Density and elastic constant C33 of crystals that contain barium

These are calculated values, not measured ones: density and elastic constant C33 for 12 crystals that contain barium, computed with PET-OMat-S using UPET.

\begin{tabular}{lrrr}
\hline
crystal & structure & density (g/cm³) & C33 (GPa) \\
\hline
Ba2Zr2Ge3O12 & R-3 & 5.94 & 116.7 \\
BaZrS3 & P6\_3/mmc & 4.15 & 93.8 \\
Ba2CuTe3 & P-6 & 4.02 & 47.1 \\
Ba2MgTe3 & P-6 & 3.60 & 21.8 \\
Ba2CaSi6 & P-3m1 & 3.68 & 64.8 \\
Ba3Pb2O7 & I4/mmm & 7.38 & 177.5 \\
BaGa3Cu & I4mm & 6.19 & 74.9 \\
K3BaSe2I & P4/mmm & 2.89 & 46.1 \\
BaCaMo2O8 & I-4 & 4.45 & 84.1 \\
Ba3Mn4PbO12 & P-3m1 & 6.48 & 252.4 \\
Ba4HgSnS6 & P-3m1 & 4.89 & 61.5 \\
BaSrZr2O6 & P4/mmm & 5.63 & 294.6 \\
\hline
\end{tabular}

The elastic constant C33 ranges from 21.8 GPa for Ba2MgTe3 up to 294.6 GPa for BaSrZr2O6. There is a tendency for the elastic constant C33 to be higher where the density is higher. Ba3Pb2O7 and BaSrZr2O6 go against this: the density of Ba3Pb2O7 is higher (7.38 g/cm³ against 5.63 g/cm³), yet its elastic constant C33 is lower (177.5 GPa against 294.6 GPa). The trend also fails for BaGa3Cu and BaZrS3. For BaGa3Cu the density is 6.19 g/cm³, against 4.15 g/cm³ for BaZrS3, so its density is higher. Its elastic constant C33, however, is lower: 74.9 GPa compared with 93.8 GPa.